**Lattice parameter a and minimum direct gap of crystals of space group P-3m1 that contain oxygen**

Using Quantum ESPRESSO with WC, the lattice parameter a and minimum direct gap were calculated for 8 crystals of space group P-3m1 that contain oxygen. The table shows the results. Mean atomic masses come straight from the formula, not from the calculations.

| crystal | a (Å) | mean atomic mass (u) | minimum direct gap (eV) |
|---|---|---|---|
| Y2O3 | 3.639 | 45 | 4.5 |
| La2O3 | 3.913 | 65 | 3.9 |
| Sr3SeO2 | 3.848 | 62 | 1.8 |
| Ca3SeO2 | 3.607 | 39 | 1.6 |
| Ba3SeO2 | 4.109 | 87 | 1.6 |
| ScGaCu2O4 | 3.087 | 38 | 1.5 |
| AlInCu2O4 | 3.066 | 42 | 1.3 |
| GaInCu2O4 | 3.131 | 47 | 1.0 |

A higher mean atomic mass mostly goes with a larger lattice parameter a in this table. The tendency does not hold for AlInCu2O4 and Ca3SeO2: AlInCu2O4 has the higher mean atomic mass, 42 u against 39 u, but a smaller lattice parameter a, 3.066 Å against 3.607 Å. Splitting the table, the 3 crystals that contain copper give a mean lattice parameter a of 3.095 Å and the remaining ones 3.823 Å.